### Computed defect formation energy and density of states near the Fermi level of point defects in crystals that contain sulfur

Calculations with PBE in GPAW 26.7.0 gave defect formation energy and density of states near the Fermi level for 16 point defects in crystals that contain sulfur. The table collects the results.

```
crystal        crystal structure                                                                               defect  defect formation energy (eV)  DOS within 0.4 eV of the Fermi level (states/eV per atom)
Ge2TeSe2S                      –                                            Te-on-S antisite, sheet, cell of 36 atoms                          0.51                                                       0.41
In2SN                       R-3m                                                          N vacancy, cell of 27 atoms                         -0.80                                                       0.23
Cu2MoSnS6                     R3                                    Mo-on-Cu antisite (6-fold site), cell of 30 atoms                         -0.86                                                       0.46
Li2CuS2                    P-4m2  Li vacancy (site 1 of 2), −1.5% biaxial strain in the (001) plane, cell of 29 atoms                          3.02                                                       0.56
B2TeS2                         –                                            B-on-Te antisite, sheet, cell of 35 atoms                         -0.94                                                       0.28
CuRh2S4                   spinel                                                          S vacancy, cell of 27 atoms                          1.64                                                       0.47
CoNi2S4                   spinel                                                  Ni-on-Co antisite, cell of 28 atoms                          0.03                                                       0.56
CuAgAs2S2                 Pmn2_1                                                  Cu-on-Ag antisite, cell of 24 atoms                         -0.25                                                       0.10
NbSF2                     P4/mmm                                                          S vacancy, cell of 31 atoms                          2.61                                                       0.58
Hf6Ta2TeSe14S                  –                                    Hf vacancy (site 3 of 4), sheet, cell of 23 atoms                          4.88                                                       0.28
Ta5AuS                     F-43m                                                     S interstitial, cell of 29 atoms                         -0.08                                                       0.58
Hf2CS                       R-3m                                                   Hf-on-S antisite, cell of 28 atoms                          8.12                                                       0.39
NbSnS2                  P6_3/mmc                                                  Sn-on-Nb antisite, cell of 32 atoms                          5.07                                                       0.39
CuS2                        Pa-3                                                         Cu vacancy, cell of 23 atoms                          0.61                                                       0.50
Re3MoTe4S4                   R3m                                   Mo-on-Te antisite (next to 3 Re), cell of 24 atoms                          3.04                                                       0.30
Ni3S4                      Fd-3m                                                          S vacancy, cell of 27 atoms                          1.14                                                       0.58
```

- The crystals the Li vacancy in Li2CuS2 and the Mo-on-Te antisite in Re3MoTe4S4 have nearly the same defect formation energy, 3.02 eV and 3.04 eV. Their density of states near the Fermi level differs clearly, with 0.56 states/eV per atom for the Li vacancy in Li2CuS2 and 0.30 states/eV per atom for the Mo-on-Te antisite in Re3MoTe4S4.
- Across this table, knowing the defect formation energy of a crystal says little about its density of states near the Fermi level.
- Split the table by whether the crystals contain tellurium. The 4 that do have a mean density of states near the Fermi level of 0.32 states/eV per atom. The others have a mean of 0.45 states/eV per atom.

No charged defects are considered. The energies assume atoms are exchanged with the pure elements.